The table lists the lattice parameter a and Young's modulus of 16 crystals with the rock-salt structure, calculated with PBE in GPAW.

<table>
<tr><th>crystal</th><th>a (Å)</th><th>Young's modulus (GPa)</th></tr>
<tr><td>MgO</td><td>4.254</td><td>281.7</td></tr>
<tr><td>TiC</td><td>4.336</td><td>439.9</td></tr>
<tr><td>ZrN</td><td>4.584</td><td>378.9</td></tr>
<tr><td>HgO</td><td>4.929</td><td>35.5</td></tr>
<tr><td>HfS</td><td>5.169</td><td>127.7</td></tr>
<tr><td>MgS</td><td>5.225</td><td>127.0</td></tr>
<tr><td>TaAs</td><td>5.271</td><td>120.4</td></tr>
<tr><td>AlAs</td><td>5.306</td><td>88.9</td></tr>
<tr><td>HfAs</td><td>5.427</td><td>156.7</td></tr>
<tr><td>ZrAs</td><td>5.462</td><td>151.7</td></tr>
<tr><td>MgSe</td><td>5.504</td><td>101.6</td></tr>
<tr><td>AgCl</td><td>5.605</td><td>19.6</td></tr>
<tr><td>GeSe</td><td>5.653</td><td>107.8</td></tr>
<tr><td>RbF</td><td>5.742</td><td>32.9</td></tr>
<tr><td>BiSb</td><td>6.388</td><td>67.8</td></tr>
<tr><td>TlI</td><td>7.112</td><td>15.8</td></tr>
</table>

As a rule, a larger lattice parameter a goes with a lower Young's modulus, though not in every case. The tendency does not hold for ZrAs and HgO. The lattice parameter a of ZrAs, 5.462 Å, is larger than that of HgO, 4.929 Å, but its Young's modulus, 151.7 GPa, is higher than the 35.5 GPa of HgO. TiC has the highest Young's modulus in the table (439.9 GPa). The lowest Young's modulus is found for TlI (15.8 GPa). The members of the series MgO 281.7 GPa, MgS 127.0 GPa, MgSe 101.6 GPa differ in a single element, taken from successive periods of one group. The Young's modulus drops from each member to the next.